# Computed effective hole mass and effective electron mass in crystals of space group P1

For 20 crystals of space group P1 I calculated the effective hole mass and effective electron mass with PBE, using GPAW, and the following table sets out the results. Before these calculations, the structures had been relaxed with another method, namely PBEsol. The column with the mean atomic mass needs no calculation, since the formula already fixes it.

```
crystal         mean atomic mass (u)  hole mass (mₑ)  electron mass (mₑ)
AlGaIn2Te6                    109.19            0.31                0.15
Rb2Au2IBr5                    109.13            0.23                0.14
AlGa2In2As5                    77.07            0.08                0.03
Ga6Sb2AsP3                     69.14            0.12                0.06
Ga4In2As3P3                    68.85            0.12                0.05
Ga4InAs2P3                     63.65            0.15                0.07
AlGa4InAs3P3                   61.53            0.16                0.09
Al3Ga2InAs4P2                  58.07            0.19                0.10
Al3Ga2InAs3P3                  54.41            0.22                0.12
AlGa10InAs2P10                 54.11            0.22                0.24
Al6Ga4In2As3P9                 48.91            0.25                0.34
Y2TaNbO8                       48.30            1.89                1.49
HfSiSnO6                       46.81            3.84                0.62
AlGa6InO12                     37.61            3.65                0.24
Y2Sc6AlGaN10                   34.22            0.48                0.27
SiGe2CN4O2                     27.34            1.55                0.60
Si2As3PO14                     26.79            2.40                0.51
Si2AsP3O14                     22.40            2.49                0.74
AlGaB2N4                       21.79            2.08                0.56
SiGeC2O8                       21.06            4.52                1.58
```

As a rough rule, the larger the effective hole mass, the larger the effective electron mass, with some exceptions. Compare AlGa6InO12 and SiGe2CN4O2. The effective hole mass is 3.65 mₑ for AlGa6InO12 and 1.55 mₑ for SiGe2CN4O2, the effective electron mass 0.24 mₑ and 0.60 mₑ. Here the crystal with the larger effective hole mass has the smaller effective electron mass, contrary to the trend. If I average the effective hole mass over the 7 crystals that contain oxygen, I get 2.91 mₑ. For the rest the mean is 0.35 mₑ.